## Table of lattice parameter c and mean nearest-neighbour distance for crystals of space group P4_12_12

This log entry collects the lattice parameter c and mean nearest-neighbour distance of 6 crystals of space group P4_12_12, calculated at the PBEsol level in SIESTA.

```
crystal,c (Å),mean nearest-neighbour distance (Å)
LiGaO2,6.4687,1.88
GeO2,7.1870,1.78
NaFeO2,7.5859,1.98
GeF2,7.6878,1.95
SnF2,7.9920,2.20
PbF2,8.1468,2.41
```

PbF2 has the largest mean nearest-neighbour distance of the set, 2.41 Å, while the smallest mean nearest-neighbour distance is that of GeO2, 1.78 Å. Set side by side, lattice parameter c and mean nearest-neighbour distance mostly move in the same direction, a larger lattice parameter c going with a larger mean nearest-neighbour distance. Not every pair follows the tendency. The lattice parameter c of GeO2 is larger than that of LiGaO2 (7.1870 Å versus 6.4687 Å), while its mean nearest-neighbour distance of 1.78 Å is smaller than the 1.88 Å of LiGaO2.